The following table gives the formation energy, Young's modulus and bulk modulus of 14 crystals that contain nitrogen. Every value in it was calculated with MACE-MPA-0 in MACE 0.3.16.

\begin{tabular}{lrrrr}
\hline
crystal & structure & formation energy (eV/atom) & Young's modulus (GPa) & bulk modulus (GPa) \\
\hline
CaCd2C3N6 & C2/m & -0.34 & 65.2 & 80.75 \\
Al2Ga3As2N3 & R3m & -0.37 & 84.4 & 92.62 \\
Al6As3PN2 & P31m & -0.62 & 94.0 & 95.06 \\
NbCrN2 & P3m1 & -0.63 & 156.4 & 182.02 \\
Y2Sc4AlInN8 & Fmmm & -1.44 & 292.7 & 182.07 \\
Sc4AlInN6 & C2/m & -1.41 & 330.4 & 200.35 \\
Si3N4 & P6\_3/m & -1.17 & 323.8 & 239.01 \\
Hf2VN3 & P2/m & -1.54 & 298.0 & 239.58 \\
TaCr2CN2 & Amm2 & -0.43 & 350.1 & 260.15 \\
ZrNbCN & P4/nmm & -1.17 & 383.3 & 288.72 \\
TiNbCN & I-4m2 & -1.10 & 444.0 & 295.43 \\
Ta4NbMoC2N4 & P3m1 & -0.70 & 309.8 & 338.57 \\
TaNbN2 & P321 & -1.00 & 265.6 & 355.34 \\
WMo7N8 & P-6m2 & -0.39 & 540.9 & 422.04 \\
\hline
\end{tabular}

I find the highest Young's modulus for WMo7N8, at 540.9 GPa, and the lowest for CaCd2C3N6, at 65.2 GPa. Broadly, I see Young's modulus and bulk modulus rising and falling together here, in the sense that a higher Young's modulus tends to come with a higher bulk modulus. I would point to Sc4AlInN6 and TaNbN2 as a case that goes against this. Although Sc4AlInN6 has the higher Young's modulus (330.4 GPa, compared with 265.6 GPa), its bulk modulus (200.35 GPa) is lower than that of TaNbN2 (355.34 GPa).